Minimum optical phonon frequency and lattice parameter a of crystals of space group P2

The table lists the minimum optical phonon frequency and lattice parameter a of 12 crystals of space group P2, calculated with PET-OMAD-S in UPET.

| crystal | min. optical phonon at Γ (cm⁻¹) | a (Å) |
|---|---|---|
| ZnHg5SeS5 | 20 | 5.82 |
| CdHgW2O8 | 61 | 5.08 |
| Zr3WSi5Ge3 | 83 | 5.00 |
| Hf3WSi5Ge3 | 84 | 4.97 |
| CaZnW2O8 | 65 | 4.91 |
| Ti3WSi5Ge3 | 102 | 4.80 |
| ZrTaWSi6 | 120 | 4.75 |
| ZrTaMoSi6 | 126 | 4.75 |
| HfTiWSi6 | 113 | 4.74 |
| MgZnW2O8 | 92 | 4.69 |
| TiVWSi6 | 143 | 4.60 |
| WMoSi4 | 120 | 4.57 |

The minimum optical phonon frequency ranges from 20 cm⁻¹ for ZnHg5SeS5 to 143 cm⁻¹ for TiVWSi6. Crystals with a larger lattice parameter a tend to have a lower minimum optical phonon frequency. One counterexample is ZrTaWSi6, whose lattice parameter a of 4.75 Å is larger than that of MgZnW2O8 (4.69 Å), although its minimum optical phonon frequency, 120 cm⁻¹, is higher than the 92 cm⁻¹ of MgZnW2O8.